Table of formation energy, volume per atom and density for crystals that contain niobium

We look at 19 crystals that contain niobium in this table. The formation energy, volume per atom and density were calculated with r2SCAN+rVV10, using the unnamed plane-wave code. No calculation is behind the mean atomic mass. You can read it off the formula.

| crystal | structure | mean atomic mass (u) | formation energy (eV/atom) | volume per atom (Å³) | density (g/cm³) |
|---|---|---|---|---|---|
| TiTaNb2C4 | P2/m | 58 | −0.837 | 10.899 | 8.811 |
| TaNbC2 | P4/mmm | 74 | −0.732 | 11.119 | 11.121 |
| Li2TaNbO6 | C2/m | 38 | −2.835 | 11.734 | 5.430 |
| TaNbAl2Pb4O12 | I4/mmm | 67 | −2.446 | 12.128 | 9.232 |
| K2TaNbO6 | Fm-3m | 45 | −2.903 | 12.649 | 5.882 |
| Sr2MgNb2PbO9 | P-3m1 | 49 | −2.962 | 12.811 | 6.365 |
| MgNb2Pb3O9 | P-3m1 | 65 | −2.348 | 12.950 | 8.341 |
| NbVO5 | Cm | 32 | −2.678 | 12.969 | 4.095 |
| Sr3Ta2NbO9 | P-3m1 | 57 | −3.183 | 13.046 | 7.312 |
| CsRbK2Nb4O12 | I4/mmm | 43 | −2.736 | 13.079 | 5.461 |
| Ti3NbMn4 | Fmmm | 57 | −0.102 | 13.190 | 7.180 |
| NbSi2 | P6_222 | 50 | −0.563 | 14.490 | 5.695 |
| Ba2YNbO6 | Fm-3m | 55 | −3.467 | 15.001 | 6.116 |
| Nb6CoRh | P-4m2 | 90 | −0.163 | 16.491 | 9.053 |
| Nb3Rh | Pm-3n | 95 | −0.312 | 16.917 | 9.365 |
| NbWS4 | P-6m2 | 67 | −1.122 | 18.828 | 5.953 |
| NbMoS4 | C2/m | 53 | −1.168 | 18.850 | 4.656 |
| NbPtSe4 | P2/m | 101 | −0.568 | 22.624 | 7.387 |
| Nb2WTe2Se2S2 | P3m1 | 94 | −0.723 | 22.855 | 6.837 |

The highest density belongs to TaNbC2 (11.121 g/cm³). The lowest density belongs to NbVO5 (4.095 g/cm³). Compare the mean atomic mass with the density. On the whole, a higher mean atomic mass comes with a higher density. Compare Nb2WTe2Se2S2 with TiTaNb2C4. The mean atomic mass is 94 u for Nb2WTe2Se2S2 and 58 u for TiTaNb2C4. By the tendency, you would expect the opposite of what we find: the density of Nb2WTe2Se2S2 is lower, 6.837 g/cm³ against 8.811 g/cm³. The crystal Nb2WTe2Se2S2 has heavier atoms than TiTaNb2C4, yet a lower density. The reason is space. Each atom in Nb2WTe2Se2S2 has a volume of 22.855 Å³, while in TiTaNb2C4 it is 10.899 Å³.